# Calculated work function and surface energy for films that contain niobium

For this part of the report, 7 films that contain niobium were calculated with PBEsol in VASP, and their work function and surface energy are given in the table.

<table>
<tr><th>crystal</th><th>crystal structure</th><th>film</th><th>work function (eV)</th><th>surface energy (J/m²)</th></tr>
<tr><td>TaNbAs2(010)</td><td>Imm2</td><td>6.9 Å</td><td>4.8</td><td>2.5</td></tr>
<tr><td>NbWSi2Ge2(010)</td><td>Cm</td><td>6.6 Å</td><td>4.6</td><td>2.5</td></tr>
<tr><td>TaNbRu2(110)</td><td>P4/mmm</td><td>8.6 Å</td><td>4.7</td><td>2.6</td></tr>
<tr><td>Nb3Sn(111)</td><td>Cu3Au type</td><td>4.8 Å</td><td>4.6</td><td>1.8</td></tr>
<tr><td>NbVC2(11-20)</td><td>P-6m2</td><td>6.1 Å</td><td>3.8</td><td>3.2</td></tr>
<tr><td>TiNb4AlC2(11-20)</td><td>P-6m2</td><td>7.7 Å</td><td>3.5</td><td>2.8</td></tr>
<tr><td>Hf2Ti2NbN5(010)</td><td>Imm2</td><td>8.8 Å</td><td>2.7</td><td>1.6</td></tr>
</table>

Within this set of crystals, work function and surface energy showed no clear connection. Of all the crystals in the table, NbVC2(11-20) had the highest surface energy (3.2 J/m²), and Hf2Ti2NbN5(010) had the lowest surface energy (1.6 J/m²).